For 9 crystals of space group P-6m2, the volume per atom, density and Fermi velocity were calculated with WC using GPAW 26.7.0. The results are collected in the following table. Mean atomic masses are also listed. They follow from the formula of each crystal rather than from the calculations.

```
crystal  volume per atom (Å³)  mean atomic mass (u)  density (g/cm³)  mean Fermi velocity (×10⁵ m/s)
Ag3Pd                  16.189                   108           11.027                           8.714
Au3Pd                  16.754                   174           17.279                           8.035
Zn3Pd                  14.233                    76            8.825                           7.969
HfWC2                  13.047                    97           12.293                           7.139
Zn2TeSe                20.637                    84            6.786                           5.675
BaAlGe                 27.722                    79            4.731                           4.501
LaAlGa                 23.976                    79            5.439                           4.107
TaZnN2                 10.520                    69           10.826                           3.518
LaZnAl                 23.001                    77            5.565                           3.132
```

The mean atomic mass and the Fermi velocity show a broad tendency to go together. Crystals with a higher mean atomic mass mostly also have a higher Fermi velocity. Against this tendency, BaAlGe has a higher mean atomic mass than Zn3Pd (79 u and 76 u) but a lower Fermi velocity (4.501 ×10⁵ m/s and 7.969 ×10⁵ m/s). Separating out the 3 crystals that contain palladium gives a mean Fermi velocity of 8.239 ×10⁵ m/s for this subset and 4.679 ×10⁵ m/s for the others.